**Density and volume per atom of crystals that contain silicon**

For 10 crystals that contain silicon, we calculated density and volume per atom with HSE06 in the unnamed plane-wave code. The results are in the table. The mean atomic mass is not a calculated result. It follows from the formula.

| crystal | structure | density (g/cm³) | mean atomic mass (u) | volume per atom (Å³) |
|---|---|---|---|---|
| Li2HgSiSe4 | Aem2 | 4.746 | 69.8 | 24.4 |
| MgBeSi2As4 | I-4 | 3.825 | 48.6 | 21.1 |
| MgSiSe3 | R-3 | 4.558 | 57.9 | 21.1 |
| Ta3WSi2 | Fmm2 | 13.918 | 130.5 | 15.6 |
| Ti2TaSi2 | P4/mbm | 7.328 | 66.6 | 15.1 |
| HfTi2MoSi4 | Pm | 6.706 | 60.3 | 14.9 |
| Zr3Mn3Ir3Si2Ge | Imm2 | 10.969 | 95.3 | 14.4 |
| Ru8SiGe7 | R3 | 10.038 | 84.1 | 13.9 |
| CdSiN2 | Pna2_1 | 5.928 | 42.1 | 11.8 |
| Zn2CdCo6Si3 | Cmmm | 8.301 | 56.8 | 11.4 |

Ta3WSi2 has the highest density, at 13.918 g/cm³. MgBeSi2As4 has the lowest density, at 3.825 g/cm³. The density and the mean atomic mass mostly go together: a higher density usually means a higher mean atomic mass.

Compare Zn2CdCo6Si3 and Li2HgSiSe4. Zn2CdCo6Si3 has a higher density (8.301 g/cm³, against 4.746 g/cm³ for Li2HgSiSe4), but a lower mean atomic mass (56.8 u, against 69.8 u). The volume per atom of Li2HgSiSe4 is 24.4 Å³, and that of Zn2CdCo6Si3 is 11.4 Å³. This is why Li2HgSiSe4 is less dense despite its heavier atoms. Density is mean atomic mass divided by volume per atom. CdSiN2 and MgSiSe3 are also an exception. CdSiN2 has the higher density (5.928 g/cm³ against 4.558 g/cm³), but its mean atomic mass is lower: 42.1 u against 57.9 u. Why is MgSiSe3 less dense than CdSiN2 when its atoms are heavier? Its atoms take up more room: 21.1 Å³ per atom against 11.8 Å³. Density is mean atomic mass over volume per atom.